In the following table, 16 crystals of space group Pm that contain sulfur are compared by their lattice parameter b and mean nearest-neighbour distance, each value calculated with PBE in CP2K 2026.2.

| crystal | b (Å) | mean nearest-neighbour distance (Å) |
|---|---|---|
| TaNbS5 | 4.759 | 2.390 |
| TiMoS5 | 4.566 | 2.332 |
| HfMoS5 | 4.565 | 2.369 |
| ZrMoS5 | 4.561 | 2.379 |
| Cd4Te2SeS | 4.495 | 2.682 |
| Hg8Te3Se2S3 | 4.480 | 2.689 |
| Cd4TeSeS2 | 4.386 | 2.634 |
| Ba5Sr3Zn4S12 | 4.232 | 2.625 |
| MgZnCd2TeS3 | 4.225 | 2.483 |
| Zn2Cd2TeS3 | 4.161 | 2.447 |
| Cu4AgAs3S4 | 3.878 | 2.290 |
| Y2Tl2S3O | 3.874 | 2.637 |
| Cu2Se3S | 3.767 | 2.369 |
| Cu2SeS3 | 3.672 | 2.233 |
| TiNb2MoS8 | 3.338 | 2.415 |
| ReMoSbS2 | 3.161 | 2.448 |

Comparing mean nearest-neighbour distance with lattice parameter b across the table reveals no clear pattern. Close in mean nearest-neighbour distance (2.447 Å and 2.448 Å), the crystals Zn2Cd2TeS3 and ReMoSbS2 are far apart in lattice parameter b, at 4.161 Å and 3.161 Å.